# Crystals of three elements: calculated mean nearest-neighbour distance and density

The following table summarises mean nearest-neighbour distance and density for 8 crystals of three elements. The values were computed in tblite at the GFN1-xTB level. The mean atomic mass is not a result of the calculations but follows from the formula.

```
crystal           mean nearest-neighbour distance (Å)  density (g/cm³)  mean atomic mass (u)
ReW3Se8 (Pmm2)                                   2.52            10.10                 114.1
WSeS (P3m1)                                      2.46             9.14                  98.3
Ga7SbAs6 (R3m)                                   2.51             5.07                  75.7
AlGa7As8 (P-4m2)                                 2.49             4.86                  69.7
Ga5In2P7 (R3m)                                   2.44             4.05                  56.8
Si6GeSn (Amm2)                                   2.44             3.22                  45.0
Al2AsP (Pmn2_1)                                  2.38             3.09                  40.0
Al5As2P3 (C2)                                    2.39             2.93                  37.8
```

Values of the mean nearest-neighbour distance range from 2.38 Å for Al2AsP to 2.52 Å for ReW3Se8. The density and the mean nearest-neighbour distance tend to rise together, with a higher density usually accompanied by a larger mean nearest-neighbour distance. One departure from this is found for WSeS compared with Ga7SbAs6. The density is higher for WSeS (9.14 g/cm³ against 5.07 g/cm³), but the mean nearest-neighbour distance is smaller (2.46 Å against 2.51 Å).